**Gap between filled and empty levels and defect formation energy for a set of point defects in crystals that contain sulfur**

Below, 16 point defects in crystals that contain sulfur are listed together with their gap between filled and empty levels and defect formation energy. All values were computed in VASP 6.6.1 with PBEsol.

| crystal | crystal structure | defect | gap between filled and empty levels (eV) | defect formation energy (eV) |
|---|---|---|---|---|
| AgBiS2 | R-3m | Ag vacancy, cell of 27 atoms | 0.000 | 0.2 |
| Zn5TeSeS3 | Imm2 | Se-on-S antisite (site 2 of 3), cell of 30 atoms | 1.121 | 0.3 |
| Mg6Te4SeS | C2/m | S interstitial, cell of 37 atoms | 0.804 | 0.4 |
| CuAgS | Cmcm | S-on-Ag antisite, cell of 24 atoms | 0.000 | 0.7 |
| InTlS2 | R-3m | Tl vacancy, cell of 27 atoms | 0.000 | 1.0 |
| Pb5SeS4 | R-3m | S interstitial, cell of 31 atoms | 0.347 | 1.3 |
| MgS | P6_3mc | S vacancy (site 2 of 4), cell of 47 atoms | 1.990 | 1.4 |
| Na3AuS2 | R-3c | H interstitial, cell of 25 atoms | 0.414 | 1.5 |
| ZrSn2S6 | – | S vacancy (next to 2 Sn and 1 Zr), sheet, cell of 26 atoms | 0.543 | 1.6 |
| Hg6Te5S | P3m1 | Te-on-Hg antisite (site 3 of 6), cell of 36 atoms | 0.070 | 1.7 |
| Pd3Pb2S2 | R-3m | Pb vacancy (8-fold site), cell of 27 atoms | 0.000 | 1.9 |
| Ga2TeS2 | I4_1md | Te vacancy, cell of 29 atoms | 1.723 | 2.0 |
| PtS2 | – | S vacancy, sheet, cell of 35 atoms | 0.770 | 2.2 |
| AlGa5Se3S3 | – | Ga vacancy (next to 1 Al, 2 S and 1 Se), sheet, cell of 35 atoms | 0.000 | 2.3 |
| ReTeS | F-43m | Re interstitial, cell of 25 atoms | 0.000 | 4.3 |
| HfTeS | – | Hf vacancy, sheet, cell of 35 atoms | 0.218 | 4.6 |

The gap between filled and empty levels shows no systematic dependence on the defect formation energy for these crystals. Only neutral defects are treated, and their energies assume that atoms are exchanged with the pure elements.